## Band gap and surface energy across films that contain arsenic

We calculated the band gap and surface energy of 15 films that contain arsenic with PBEsol, using GPAW, and collect the values below.

| crystal | crystal structure | film | band gap (eV) | surface energy (J/m²) |
|---|---|---|---|---|
| LiBeAs(100) | P4/nmm | 3.7 Å | 1.4 | 0.664 |
| GaBAs2(11-20) | R3m | 3.7 Å | 1.4 | 0.488 |
| ZnSiSbAs(11-20) | R3m | 4.1 Å | 0.9 | 0.534 |
| SrZnAsF(100) | P4/nmm | 6.1 Å | 0.5 | 0.791 |
| Al6Sb3As2P(010) | Cm | 18.7 Å | 0.4 | 0.624 |
| InBAsP(100) | Pmn2_1 | 5.5 Å | 0.4 | 0.779 |
| TaAs(100) | I4_1md | 6.9 Å | 0.0 | 2.496 |
| TaNbAsP(100) | Imm2 | 6.7 Å | 0.0 | 2.646 |
| GaCuPtAs(11-20) | P3m1 | 7.6 Å | 0.0 | 0.983 |
| Cu2As(100) | P4/nmm | 5.6 Å | 0.0 | 1.049 |
| V3Si4As2(001) | C222 | 6.4 Å | 0.0 | 2.087 |
| Y2Al3As2(001) | C2/m | 7.0 Å | 0.0 | 0.708 |
| LiMnAs(100) | P4/nmm | 3.8 Å | 0.0 | 0.901 |
| ScVAlAs(100) | Pmn2_1 | 3.7 Å | 0.0 | 1.407 |
| ZrNi4As2(001) | P4_2/mnm | 5.6 Å | 0.0 | 1.911 |

- As the band gap grows, the surface energy tends to fall, though not in every case.
- Compare SrZnAsF(100) and Y2Al3As2(001): the band gap is 0.5 eV for SrZnAsF(100) and 0.0 eV for Y2Al3As2(001), while the surface energy is 0.791 J/m² and 0.708 J/m². Against the tendency, the surface energy of SrZnAsF(100) is higher.
- No crystal in the table exceeds the surface energy of TaNbAsP(100), and none falls below that of GaBAs2(11-20).